## Comparing longitudinal speed of sound and Young's modulus across crystals of three elements

Below are 10 crystals of three elements. Their longitudinal speed of sound and Young's modulus come from calculations with SevenNet-l3i5 in SevenNet 0.13.0.

```
crystal               longitudinal speed of sound (km/s)  Young's modulus (GPa)
YPtSb (half-Heusler)                                4.02                 100.01
NiRuGe2 (P4/mmm)                                    4.52                  61.74
Al4AsP3 (R3m)                                       7.07                 100.57
AlIn3Bi4 (P-43m)                                    2.63                  24.19
Ce2TiO6 (P-3m1)                                     6.56                 184.30
MgGaIn2 (I-4m2)                                     2.71                   6.05
Si7PbC8 (P3m1)                                      8.62                 270.96
Ir3RuO8 (Cmmm)                                      5.93                 208.54
ZrHf3Si8 (Amm2)                                     5.60                 179.10
CoAuSe4 (P2_1/c)                                    3.57                  48.69
```

Of all the crystals, Si7PbC8 has the highest Young's modulus (270.96 GPa). MgGaIn2 has the lowest Young's modulus (6.05 GPa). The longitudinal speed of sound and the Young's modulus tend to rise together. A crystal with a higher longitudinal speed of sound usually has a higher Young's modulus too. Al4AsP3 and Ir3RuO8 go against this trend. The longitudinal speed of sound of Al4AsP3 is higher (7.07 km/s against 5.93 km/s). But its Young's modulus is lower (100.57 GPa against 208.54 GPa).